For 17 crystals that contain silver, the table gives the density, maximum atomic spin moment and mean nearest-neighbour distance that PBEsol calculations in the unnamed plane-wave code yield. Unlike the other columns, the mean atomic mass comes from the formula alone, not from the calculations.

| crystal | structure | density (g/cm³) | mean atomic mass (u) | max. spin moment of an atom (μB) | mean nearest-neighbour distance (Å) |
|---|---|---|---|---|---|
| CoAg4 | I4/m | 10.502 | 98 | 1.8 | 2.7641 |
| CoAgMo6 | Pm-3 | 10.403 | 93 | 0.8 | 2.4704 |
| Co2CuAg3Sn2 | P-4m2 | 10.088 | 93 | 1.0 | 2.6849 |
| CoCuAg2 | C2/m | 10.059 | 85 | 1.7 | 2.6751 |
| In2Co3Ag3Bi2 | Pmm2 | 10.022 | 115 | 1.3 | 2.5489 |
| Co2NiCu8Ag4Rh | P4mm | 9.966 | 76 | 1.5 | 2.5770 |
| Co3Ag3Sb2 | P4mm | 9.898 | 93 | 1.6 | 2.6298 |
| CoNiCu4Ag2 | P4/nmm | 9.786 | 73 | 1.5 | 2.5792 |
| CoNiCu4Ag2 | Pm | 9.692 | 73 | 1.7 | 2.5143 |
| Nb3Co4Ag | R-3m | 9.423 | 78 | 1.0 | 2.4964 |
| TiNb2Co4Ag | R-3m | 8.987 | 72 | 0.9 | 2.4795 |
| Ti2NbCo4Ag | P2/m | 8.505 | 67 | 0.6 | 2.4589 |
| NbAl2Co8Ag | P3m1 | 8.403 | 61 | 1.3 | 2.4234 |
| Mn6AlAgC2 | P4/mmm | 7.285 | 49 | 2.6 | 2.0581 |
| Cu2Ag2TeO6 | C2/m | 6.181 | 51 | 0.5 | 1.9860 |
| Cr4InAgSe8 | F-43m | 5.859 | 76 | 2.8 | 2.5118 |
| FeAg2GeSe4 | Pmn2_1 | 5.760 | 83 | 3.1 | 2.4255 |

Knowing the maximum atomic spin moment of a crystal in this table tells us little about its mean nearest-neighbour distance. The mean maximum atomic spin moment is 1.3 μB among the 13 crystals that contain cobalt, compared with 2.2 μB among the others.